Density and mean nearest-neighbour distance of crystals that contain tungsten from calculation

The density and mean nearest-neighbour distance shown in the table for 16 crystals that contain tungsten are not measured but computed, using r2SCAN as implemented in the unnamed plane-wave code. The column for mean atomic mass stands apart from the rest, because it is determined by the formula rather than obtained from the calculations.

```
crystal    structure  mean atomic mass (u)  density (g/cm³)  mean nearest-neighbour distance (Å)
Pt2W            Cmcm                 191.3             20.9                                 2.73
ReW3            P2/m                 184.4             19.6                                 2.72
RuW           P4/mmm                 142.5             16.1                                 2.74
Ta2NbWMo2       Cmm2                 138.4             13.8                                 2.76
W6Si2Ge        P-62m                 136.9             15.3                                 2.57
AlW2        P4_2/mnm                 131.6             14.4                                 2.55
W2Mo3           Fmmm                 131.1             13.8                                 2.73
WMo2            C2/m                 125.2             13.2                                 2.73
VW         CsCl type                 117.4             13.5                                 2.66
W2CO              Cc                  98.9             15.5                                 2.15
TaWN2           Imm2                  98.2             15.6                                 2.20
Ti2TaWN2        P4mm                  81.4             11.0                                 2.17
W3Mo2N5           Cm                  81.3             13.3                                 2.14
V2W3C5         P-6m2                  71.3             11.9                                 2.15
WGeC2          P-4m2                  70.1              9.1                                 2.03
WTeO6            R-3                  50.9              7.0                                 1.90
```

On the whole, the density and the mean atomic mass rise together: where the density is higher, the mean atomic mass is mostly higher too, with some exceptions. TaWN2 and Ta2NbWMo2 run against this tendency. TaWN2 has the higher density (15.6 g/cm³ against 13.8 g/cm³), while its mean atomic mass of 98.2 u is lower than the 138.4 u of Ta2NbWMo2. Although the atoms of Ta2NbWMo2 are heavier than those of TaWN2, Ta2NbWMo2 has the lower density. What decides the matter is the volume per atom, which is 16.7 Å³ for Ta2NbWMo2 and 10.5 Å³ for TaWN2. Because density is the mean atomic mass divided by this volume, the roomier arrangement wins out. W2CO and W2Mo3 also do not follow the pattern, since W2CO has the higher density of the two, 15.5 g/cm³ to 13.8 g/cm³, while its mean atomic mass of 98.9 u is lower than the 131.1 u of W2Mo3. W2Mo3 is the less dense of the two even though its atoms are heavier. The reason is that they take up more room, with a volume per atom of 15.8 Å³ against 10.6 Å³ for W2CO. Since density is the mean atomic mass divided by the volume per atom, the extra volume more than cancels the extra mass. The density ranges from 7.0 g/cm³ for WTeO6 up to 20.9 g/cm³ for Pt2W, so these two crystals mark the lowest and the highest density in the table.